**Calculated band gap and mean nearest-neighbour distance for films that contain oxygen**

Calculated band gap and mean nearest-neighbour distance for 19 films that contain oxygen are tabulated here. Method: PBEsol, program: Quantum ESPRESSO.

| crystal | crystal structure | film | band gap (eV) | mean nearest-neighbour distance (Å) |
|---|---|---|---|---|
| LaTaO4(001) | P2_1/c | 3.8 Å | 4.3 | 1.9599 |
| SrSO3(010) | P2_1/m | 7.9 Å | 4.0 | 1.7332 |
| ZrO2(001) | P2_1/c | 5.2 Å | 4.0 | 1.9831 |
| YAlO3(100) | Pnma | 10.7 Å | 3.6 | 1.9436 |
| YNbO4(001) | P2/c | 10.5 Å | 3.5 | 1.9409 |
| LiYO2(010) | P2_1/c | 9.1 Å | 3.0 | 1.9530 |
| HfO2(010) | P2_12_12 | 7.7 Å | 1.9 | 1.9968 |
| ZnSb2O6(100) | P4_2/mnm | 9.4 Å | 1.5 | 1.9723 |
| Ba2MgSO6(110) | Fm-3m | 5.5 Å | 1.4 | 1.9228 |
| ZnO(001) | rock salt | 12.8 Å | 0.8 | 2.1246 |
| WO3(11-20) | P6/mmm | 8.6 Å | 0.6 | 1.9156 |
| Ti2O3(0001) | R-3c | 4.6 Å | 0.0 | 1.8662 |
| NbWO4(010) | Cmmm | 3.5 Å | 0.0 | 1.9597 |
| Ca2CuCl2O2(100) | I4/mmm | 5.7 Å | 0.0 | 2.2813 |
| BaSrRuO4(100) | I4mm | 3.9 Å | 0.0 | 2.1143 |
| TaWO4(010) | Cmmm | 3.5 Å | 0.0 | 1.9671 |
| TiRuO4(100) | P-42_1m | 7.0 Å | 0.0 | 1.8631 |
| Ge5Se2O8(100) | – | 11 Å, Se at the surface | 0.0 | 1.9709 |
| MoO2(001) | P4_2/mnm | 5.4 Å | 0.0 | 1.8926 |

This table shows no consistent relation between the mean nearest-neighbour distance and the band gap. The mean nearest-neighbour distance is largest for Ca2CuCl2O2(100) and smallest for SrSO3(010), at 2.2813 Å and 1.7332 Å.